Calculated lattice parameter a and elastic constant C12 for crystals of space group P3m1 that contain phosphorus

Below you'll find the lattice parameter a and elastic constant C12 of 11 crystals of space group P3m1 that contain phosphorus. Everything was calculated in SevenNet at the SevenNet-l3i5 level.

```
crystal     a (Å)  C12 (GPa)
AlCo2Ag2P   3.931       90.2
AlGa4InP6   3.939       43.6
AlB2SbP2    3.545       41.6
AlInBiP     4.381       27.6
Al2PN       3.434       87.9
AlInAsP     4.129       39.1
In3SbAsP    4.417       29.0
AlGa3In2P6  3.992       36.8
AlGaInP3    3.988       37.6
Al3SbAsP    4.096       39.6
Ga3SbAsP    4.099       43.5
```

The range of elastic constant C12 runs from 27.6 GPa for AlInBiP up to 90.2 GPa for AlCo2Ag2P. Crystals with a higher elastic constant C12 mostly have a smaller lattice parameter a.

Ga3SbAsP and AlGaInP3 don't follow the trend. The elastic constant C12 of Ga3SbAsP is 43.5 GPa, that of AlGaInP3 37.6 GPa, yet Ga3SbAsP has the larger lattice parameter a: 4.099 Å against 3.988 Å. AlGa4InP6 and AlB2SbP2 don't follow it either: AlGa4InP6 has the higher elastic constant C12, 43.6 GPa to 41.6 GPa for AlB2SbP2, but a lattice parameter a of 3.939 Å, which is larger than the 3.545 Å of AlB2SbP2. Take the 6 crystals that contain indium: mean elastic constant C12 35.6 GPa. The others: mean elastic constant C12 60.6 GPa.